The following table contains calculated values: the shortest interatomic distance and band gap of 16 crystals that contain rubidium, obtained with PBEsol in the unnamed plane-wave code.

| crystal | shortest distance (Å) | band gap (eV) |
|---|---|---|
| Rb2PdP2 (Cmcm) | 2.17 | 1.00 |
| Rb2Te (antifluorite) | 3.65 | 1.90 |
| Rb3As (P6/mmm) | 3.38 | 0.00 |
| RbAu5 (P6/mmm) | 2.77 | 0.00 |
| Rb2ScAgCl6 (Fm-3m) | 2.47 | 3.11 |
| Rb2LiTlBr6 (Fm-3m) | 2.67 | 0.58 |
| RbMnF3 (cubic perovskite) | 2.11 | 1.37 |
| Rb2LiSbCl6 (Fm-3m) | 2.52 | 2.84 |
| Rb3P (Fm-3m) | 3.56 | 0.59 |
| RbVF3 (cubic perovskite) | 2.09 | 2.55 |
| RbGeBr3 (P2_1/m) | 2.48 | 2.92 |
| RbCl (CsCl type) | 3.37 | 4.94 |
| Rb2TlRhF6 (Fm-3m) | 1.98 | 1.89 |
| RbOH (P2_1/m) | 0.97 | 3.20 |
| Rb3YF6 (Fm-3m) | 2.15 | 5.83 |
| RbBr (rock salt) | 3.42 | 4.22 |

Rb2Te shows the largest shortest interatomic distance in the table (3.65 Å), while the smallest belongs to RbOH (0.97 Å). The shortest interatomic distance does not follow the band gap in any evident way here. Separating the 4 crystals that contain fluorine from the others gives mean shortest interatomic distances of 2.08 Å and 2.79 Å, respectively.